Calculations with PBEsol in VASP 6.6.1 gave the net spin moment per atom and density of 7 crystals that contain silicon, which are collected in the table below.

```
crystal         structure  net moment per atom (μB)  density (g/cm³)
TiWSi2O8             Imm2                     0.031             6.18
VSiC2                P3m1                     0.058             3.93
MnFeCo6Si8             R3                     0.119             6.69
Co3Pd2PtSi3          Amm2                     0.161            10.05
CoNiSi       half-Heusler                     0.378             6.54
Fe2Co6NiSi3        I4/mmm                     0.996             7.99
Fe4Co2SiGe         Pmn2_1                     1.232             8.43
```

The net spin moment per atom and the density generally rose together: a larger net spin moment per atom mostly went with a higher density. One exception was Fe2Co6NiSi3, whose net spin moment per atom of 0.996 μB was larger than the 0.161 μB of Co3Pd2PtSi3, while its density, 7.99 g/cm³, was lower than that of Co3Pd2PtSi3, 10.05 g/cm³. Averaged over the 3 crystals that contain iron, the net spin moment per atom was 0.782 μB, and over the remaining ones 0.157 μB.